The table lists the Young's modulus and elastic constant C12 of 13 crystals that contain sulfur, calculated at the PBE level with SIESTA.

| crystal | Young's modulus (GPa) | C12 (GPa) |
|---|---|---|
| CdHgS2 (P-4m2) | 44.55 | 40.0 |
| MgZn2CdS4 (P3m1) | 54.50 | 44.3 |
| SrMgS2 (R-3m) | 86.94 | 37.0 |
| Al2S3 (R-3c) | 139.08 | 63.1 |
| ZrSO (P2_13) | 137.04 | 99.3 |
| Li2CuS2 (P-4m2) | 36.99 | 24.4 |
| Ga2HgS4 (I-4) | 53.47 | 26.4 |
| HfSO (P2_13) | 153.57 | 105.2 |
| CdSn2S3 (P-3m1) | 74.12 | 45.1 |
| CdS (wurtzite) | 47.06 | 52.7 |
| CdHgS2 (R3m) | 44.42 | 41.4 |
| RbLiS (P6_3/mmc) | 41.62 | 12.9 |
| WS3 (ReO3 type) | 107.25 | 33.2 |

The elastic constant C12 ranges from 12.9 GPa for RbLiS to 105.2 GPa for HfSO. Crystals with a higher Young's modulus tend to have a higher elastic constant C12. A counterexample is given by WS3 and CdS. With a Young's modulus of 107.25 GPa, WS3 exceeds CdS (47.06 GPa) in this respect, but its elastic constant C12, 33.2 GPa, is lower than the 52.7 GPa found for CdS.